Calculated change in volume per atom and maximum atomic spin moment of point defects in crystals that contain lithium

The table below lists the change in volume per atom and maximum atomic spin moment of 16 point defects in crystals that contain lithium, all calculated with PBE in VASP.

| crystal | crystal structure | defect | change in volume (%) | max. spin moment of an atom (μB) |
|---|---|---|---|---|
| LiIO3 | P6_3 | Ti-doped, cell of 30 atoms | -6.3 | 0.2 |
| Li4IN | R-3m | 25% Ni | -2.9 | 0.7 |
| Li3Cu2O4 | C2/m | 16.7% Ni | -2.5 | 0.3 |
| Li2Fe2AsP | P4mm | C-doped, cell of 24 atoms | -1.5 | 0.9 |
| Li2ZrTeO6 | R3 | V-doped, cell of 40 atoms | -0.7 | 0.2 |
| LiCrRu2 | Heusler | Mn-doped, cell of 32 atoms | 0.0 | 3.0 |
| LiCuAg6O4 | I222 | N-doped, cell of 24 atoms | 0.2 | 0.3 |
| Li2NbMn3O8 | C2/m | Ge-doped, cell of 28 atoms | 0.6 | 3.9 |
| Li2HfMoO6 | R3 | Nb-doped, cell of 40 atoms | 0.8 | 0.1 |
| LiBiF6 | R-3 | Sn-doped, cell of 32 atoms | 0.9 | 0.1 |
| LiP5 | Pna2_1 | Ge-doped, cell of 24 atoms | 1.1 | 0.3 |
| LiRhF6 | R-3 | Mo-doped, cell of 32 atoms | 1.1 | 1.0 |
| LiNiO2 | I4_1/amd | 12.5% Ge | 1.6 | 1.4 |
| Li8S3O | Pm-3m | P-doped, cell of 48 atoms | 4.2 | 0.3 |
| K8LiAlP4 | C2/m | 25% Ge | 4.5 | 0.3 |
| Li2NbBiO6 | R-3 | 16.7% P | 36.1 | 0.3 |

No clear connection between the maximum atomic spin moment and the change in volume per atom emerges from these data.